Values of change in volume per atom and distance to the site's neighbours for 7 point defects in crystals that contain gallium are given below. They were computed with GPAW using PBEsol+D3(BJ).

```
crystal     crystal structure                                              defect  change in volume (%)  mean distance to neighbours (Å)
NaGaH4                   Cmcm                          Li-doped, cell of 36 atoms                −3.350                           2.2294
Ga2AsP                    R3m                                            12.5% Si                −0.877                           2.3361
GaInP2                   P3m1                                              25% Cd                −0.749                           2.4747
Ga2In2SbP3               Amm2                                            16.7% Si                 0.315                           2.4821
GaP               zinc blende                                              25% Se                 4.294                           2.5298
GaS                  P6_3/mmc                                              25% Hg                 0.806                           2.5375
Ga2TeSe                   R3m  14.3% Bi, −1.2% biaxial strain in the (0001) plane                −0.161                           2.6662
```

Of all entries, Ga2TeSe with 14.3% Bi has the largest distance to the site's neighbours, at 2.6662 Å, and Li-doped NaGaH4 the smallest, at 2.2294 Å. Crystals with a larger distance to the site's neighbours tend to have a larger change in volume per atom.

Ga2TeSe with 14.3% Bi departs from the tendency relative to GaP with 25% Se: distance to the site's neighbours 2.6662 Å against 2.5298 Å, change in volume per atom −0.161 % against 4.294 %. Its change in volume per atom is thus smaller although its distance to the site's neighbours is larger. Distance to the site's neighbours is almost equal for GaP with 25% Se (2.5298 Å) and GaS with 25% Hg (2.5375 Å), whereas change in volume per atom is 4.294 % and 0.806 % respectively.